## How films that contain arsenic compare: electron affinity, ionisation energy and minimum direct gap

VASP 6.6.1 was used to compute the electron affinity, ionisation energy and minimum direct gap of 9 films that contain arsenic with rSCAN. The table collects the results. The structures themselves were not relaxed here. That was done before, with PBE.

\begin{tabular}{lrrrrr}
\hline
crystal & crystal structure & film & electron affinity (eV) & ionisation energy (eV) & minimum direct gap (eV) \\
\hline
Al2AsP(11-20) & R3m & 9.9 Å & 4.618 & 5.8 & 1.565 \\
In6BiSb3As2(11-20) & – & 7 Å, As at the surface & 4.435 & 5.0 & 0.620 \\
Al5As2P3(11-20) & R3m & 7.9 Å & 4.321 & 5.9 & 1.783 \\
Al3Ga2As5(100) & I-4m2 & 6.1 Å & 4.967 & 5.5 & 0.893 \\
Al5As3P2(11-20) & R3m & 4.0 Å & 3.732 & 6.1 & 2.457 \\
Al2InAs2P(100) & Imm2 & 8.2 Å & 4.110 & 5.6 & 1.929 \\
Al5Sb2As3(110) & – & 10 Å, Sb at the surface & 4.492 & 5.0 & 1.329 \\
AlAs(110) & – & 10 Å, As at the surface & 4.550 & 5.7 & 1.587 \\
Al3SbAs2(100) & I-4m2 & 6.3 Å & 5.077 & 5.2 & 0.545 \\
\hline
\end{tabular}

Crystals with a larger minimum direct gap mostly have a smaller electron affinity. The rule is not strict, though. The tendency does not hold for Al2AsP(11-20) and In6BiSb3As2(11-20). With 1.565 eV against 0.620 eV, Al2AsP(11-20) has the larger minimum direct gap, but with 4.618 eV against 4.435 eV, its electron affinity is larger. Al3SbAs2(100) has the largest electron affinity in the table, at 5.077 eV. Al5As3P2(11-20) has the smallest, at 3.732 eV. Split the table in two. The 4 crystals that contain phosphorus average 4.195 eV in electron affinity, the rest 4.704 eV.